Band gaps across crystals of four elements, as calculated

SIESTA calculations at the WC level supplied the band gaps of the 11 crystals of four elements collected here. Before these calculations, the crystal structures were relaxed with HSE06. No calculation is behind the mean atomic mass. The formula of each crystal determines it.

```
crystal     structure  band gap (eV)  mean atomic mass (u)
InHgPSe           R3m           0.00                   106
CdCu2GeSe4        I-4           0.00                    79
ZnIn4As4S         R3m           0.00                    86
CdCu2GeS4          P1           0.42                    55
ZnGa4As4S         R3m           0.55                    68
ZnAl4As4S         R3m           1.44                    51
AlGaTeS2         P4_3           2.26                    58
Zn4SiGeO8         I-4           2.39                    35
BaHfAl2O6         R32           3.19                    47
NaLiTa2O6          R3           3.34                    49
SrZrAl2O6         R32           3.57                    33
```

Replacing one element, step by step, by the one below it in the same group lowers the band gap throughout: ZnAl4As4S 1.44 eV, ZnGa4As4S 0.55 eV, ZnIn4As4S 0.00 eV. Sorting the table by band gap reveals a broad trend: crystals with a larger band gap mostly have a lower mean atomic mass. The rule does not hold for every pair. NaLiTa2O6 has a larger band gap than Zn4SiGeO8 (3.34 eV against 2.39 eV), yet a higher mean atomic mass (49 u against 35 u). The 4 crystals that contain oxygen have a mean band gap of 3.12 eV, against 0.67 eV for the rest.

With WC, calculated band gaps usually come out smaller than in measurements. A calculation can describe a crystal without showing that it can be made. Some of the crystals here exist only on paper.